## Calculated basal-plane phonon-limited electron mobility at 300 K and mean nearest-neighbour distance of crystals that contain zinc

The table below lists the basal-plane phonon-limited electron mobility at 300 K and mean nearest-neighbour distance of 7 crystals that contain zinc, calculated with PBEsol in Quantum ESPRESSO 7.5. Mobilities combine HSE06 bands (VASP) with GGA electron–phonon couplings (Quantum ESPRESSO).

```
crystal  structure  basal-plane phonon-limited electron mobility at 300 K (cm²/(V s))  mean nearest-neighbour distance (Å)
Mg3ZnO4     I4/mmm                                                             255.90                                2.101
ZnBeSe2        R3m                                                             162.02                                2.276
ZnBeSe2       P3m1                                                             113.82                                2.281
ZnS       wurtzite                                                             451.70                                2.317
CdZnS2        P3m1                                                             363.41                                2.372
ZnCdSeS        R3m                                                             546.35                                2.439
Zn2TeSe      P-4m2                                                             828.59                                2.505
```

- At 828.59 cm²/(V s), Zn2TeSe has the highest basal-plane phonon-limited electron mobility at 300 K in the table, and ZnBeSe2 (P3m1), at 113.82 cm²/(V s), has the lowest.
- As a rule, though with some exceptions, the basal-plane phonon-limited electron mobility at 300 K is higher for crystals whose mean nearest-neighbour distance is larger.
- Compared with Mg3ZnO4, ZnBeSe2 (P3m1) has a larger mean nearest-neighbour distance (2.281 Å versus 2.101 Å) but a lower basal-plane phonon-limited electron mobility at 300 K (113.82 cm²/(V s) versus 255.90 cm²/(V s)), contrary to the general pattern.